**Results for films with (010) faces that contain nitrogen: surface energy and mean nearest-neighbour distance**

Here you find 12 films with (010) faces that contain nitrogen. For each of them, the surface energy and mean nearest-neighbour distance were calculated with MACE-MPA-0 in MACE, and the table shows the results.

| crystal | crystal structure | film | surface energy (J/m²) | mean nearest-neighbour distance (Å) |
|---|---|---|---|---|
| ScInN2(010) | Cm | 8.9 Å | 1.344 | 2.0817 |
| ZrHfTiN3(010) | Imm2 | 6.7 Å | 1.388 | 2.1829 |
| GaAl3N4(010) | Cm | 7.8 Å | 1.960 | 1.8637 |
| ZrSiN2O(010) | Cc | 8.6 Å | 1.271 | 1.7262 |
| CsCN(010) | Amm2 | 11.5 Å | 0.183 | 1.8825 |
| MgGeN2(010) | Pna2_1 | 6.7 Å | 1.791 | 1.8754 |
| Ta3CN2(010) | Amm2 | 9.2 Å | 2.335 | 2.0534 |
| HfTiN2(010) | Pmmn | 4.4 Å | 1.371 | 2.1345 |
| Hf2CN(010) | Pmmn | 9.1 Å | 1.791 | 2.2214 |
| Ga3AlN4(010) | Cm | 7.9 Å | 1.698 | 1.8908 |
| TiSiN2O(010) | Cc | 8.7 Å | 1.252 | 1.6941 |
| ScGaN2(010) | Pmmn | 6.7 Å | 0.903 | 2.1352 |

The highest surface energy in the table belongs to Ta3CN2(010) and the lowest surface energy to CsCN(010). The surface energy and the mean nearest-neighbour distance vary here without any evident relation to each other.